### Calculated maximum zone-centre phonon frequencies without LO shift of crystals of three elements

The table lists the maximum zone-centre phonon frequencies without LO shift of 15 crystals of three elements, calculated with PET-OMat-S in UPET 0.3.1. Mean atomic mass: taken from the formula, not from the calculations.

| crystal | structure | max. phonon at Γ, no LO shift (cm⁻¹) | mean atomic mass (u) |
|---|---|---|---|
| Cu2AgSn | Amm2 | 190 | 88.42 |
| TiRu2Mo | P4/mmm | 282 | 86.49 |
| CuAgSn2 | P-6m2 | 200 | 102.21 |
| CoIrRu | I4mm | 251 | 117.41 |
| NiCuPt | P3m1 | 260 | 105.77 |
| Ni3PdSi2 | P-3m1 | 383 | 56.44 |
| Y2Sc2Si3 | P-6m2 | 362 | 50.28 |
| VNiAg | Imm2 | 249 | 72.50 |
| TaMnZn | Ama2 | 364 | 100.42 |
| V2MoN3 | Immm | 560 | 39.98 |
| CrFe3Si4 | R3 | 468 | 41.48 |
| Li2TiAu | P4/mmm | 443 | 64.68 |
| SrIrAs | P6_3/mmc | 238 | 118.25 |
| GaTlBi2 | P3m1 | 153 | 173.02 |
| CoRuB2 | I-4m2 | 701 | 45.41 |

The highest maximum zone-centre phonon frequency without LO shift belongs to CoRuB2, at 701 cm⁻¹. The lowest belongs to GaTlBi2, at 153 cm⁻¹. Crystals with a higher mean atomic mass mostly have a lower maximum zone-centre phonon frequency without LO shift. CoIrRu and Cu2AgSn go against this. CoIrRu has the higher mean atomic mass (117.41 u against 88.42 u), yet its maximum zone-centre phonon frequency without LO shift is higher: 251 cm⁻¹ against 190 cm⁻¹. Average maximum zone-centre phonon frequency without LO shift of the 3 crystals that contain silver: 213 cm⁻¹. Of the others: 372 cm⁻¹.